The following table gives calculated density and volume per atom for 8 elemental crystals. The calculations used PBE+D3 and were carried out with JDFTx.

| crystal | density (g/cm³) | volume per atom (Å³) |
|---|---|---|
| K (bcc) | 0.91 | 71.28 |
| Na (bcc) | 1.06 | 36.08 |
| Cl (Cmce) | 2.04 | 28.93 |
| Te (P3_121) | 6.34 | 33.43 |
| Zn (hcp) | 7.34 | 14.79 |
| Ni (fcc) | 9.27 | 10.51 |
| Lu (hcp) | 10.62 | 27.37 |
| Ta (bcc) | 17.02 | 17.65 |

Of the crystals listed, Ta has the highest density (17.02 g/cm³) and K the lowest (0.91 g/cm³). Crystals with a larger volume per atom tend to have a lower density, although the relation is not strict. The tendency does not hold for Lu and Zn. Although the volume per atom of Lu is larger (27.37 Å³ compared with 14.79 Å³), its density, 10.62 g/cm³, is higher than that of Zn, 7.34 g/cm³. Although Lu has the larger volume per atom, it is the denser of the two, because its atoms are heavier on average: 174.97 u against 65.38 u for Zn. Ta and Ni also do not follow the tendency. The volume per atom of Ta is 17.65 Å³ and that of Ni is 10.51 Å³, so Ta has the larger volume per atom. Its density, however, is 17.02 g/cm³, which is higher than the 9.27 g/cm³ of Ni. The atoms of Ta are heavier on average than those of Ni (180.95 u against 58.69 u). This is the reason Ta is the denser of the two, even though its volume per atom is larger.